Band gap and ionisation energy in films that contain silicon

The table lists the band gap and ionisation energy of 13 films that contain silicon. All values were calculated with PBE in VASP.

```
crystal,crystal structure,film,band gap (eV),ionisation energy (eV)
Si2CN4(100),Aea2,11.1 Å,3.7,6.57
LaNbSi2O8(100),I-4m2,7.0 Å,2.5,7.12
Li4SiGeS6(010),Cm,5.9 Å,2.4,5.76
SiGeSn2(110),Imm2,"4.1 Å, H-capped",2.3,5.72
SiGeO4(010),Cmmm,15.5 Å,2.1,7.68
SiGe3(11-20),P3m1,"6.0 Å, H-capped",1.9,5.04
SiGe2Sn(110),I-42d,"4.2 Å, H-capped",1.8,4.99
Si5SnC6(10-10),P31m,9.5 Å,1.7,5.82
SiGe(11-20),wurtzite,"9.9 Å, H-capped",1.4,4.62
Si3Ge(100),P2/m,"6.4 Å, H-capped",1.3,4.86
Si2P2O(010),Cmc2_1,6.4 Å,1.1,5.39
Si2Ge2SnC(100),Imm2,3.8 Å,0.8,4.89
Si3GeC2(100),Imm2,6.5 Å,0.4,5.07
```

The lowest ionisation energy belongs to SiGe(11-20) (4.62 eV). The highest belongs to SiGeO4(010) (7.68 eV). In most cases, a higher ionisation energy comes with a larger band gap. An exception is Si3GeC2(100). Its ionisation energy of 5.07 eV is higher than the 4.62 eV of SiGe(11-20). Its band gap of 0.4 eV is smaller than the 1.4 eV of SiGe(11-20). Si2P2O(010) likewise goes against the tendency when set beside SiGe2Sn(110). Its ionisation energy of 5.39 eV exceeds the 4.99 eV of SiGe2Sn(110). However, the band gap of Si2P2O(010) is smaller: 1.1 eV, against 1.8 eV for SiGe2Sn(110). With 5.04 eV and 5.07 eV, SiGe3(11-20) and Si3GeC2(100) hardly differ in ionisation energy. In band gap they clearly do, with 1.9 eV and 0.4 eV.